# Crystals of space group Pm compared by volume per atom and formation energy

We calculated the volume per atom and formation energy of 16 crystals of space group Pm with r2SCAN. The calculations used GPAW 26.7.0. The table gives the results.

| crystal | volume per atom (Å³) | formation energy (eV/atom) |
|---|---|---|
| Si3Ge3Sn2 | 24.592 | 0.106 |
| Ge5Sn3 | 27.417 | 0.099 |
| Ni3Ag3Sn2 | 15.858 | 0.094 |
| In3Ag3BiSb | 24.596 | 0.045 |
| CoNiPt2Ge4 | 14.708 | -0.354 |
| In4AsP3 | 26.296 | -0.379 |
| AlGa4In3As8 | 24.881 | -0.423 |
| ZrTa3Si3Ge | 16.047 | -0.467 |
| Ti2PdPtSi4 | 14.799 | -0.487 |
| CoNi2PtSi4 | 12.687 | -0.518 |
| NiPd2PtSi4 | 14.261 | -0.525 |
| CoPt2RuSi4 | 13.876 | -0.625 |
| HfTa2NbV2C4 | 12.254 | -0.659 |
| K2GeSnI6 | 43.764 | -1.066 |
| K2GeSnBr6 | 35.075 | -1.352 |
| K2GeSnCl6 | 29.842 | -1.545 |

We find no clear link between volume per atom and formation energy in these crystals. The largest volume per atom in the table belongs to K2GeSnI6 (43.764 Å³). The smallest volume per atom belongs to HfTa2NbV2C4 (12.254 Å³).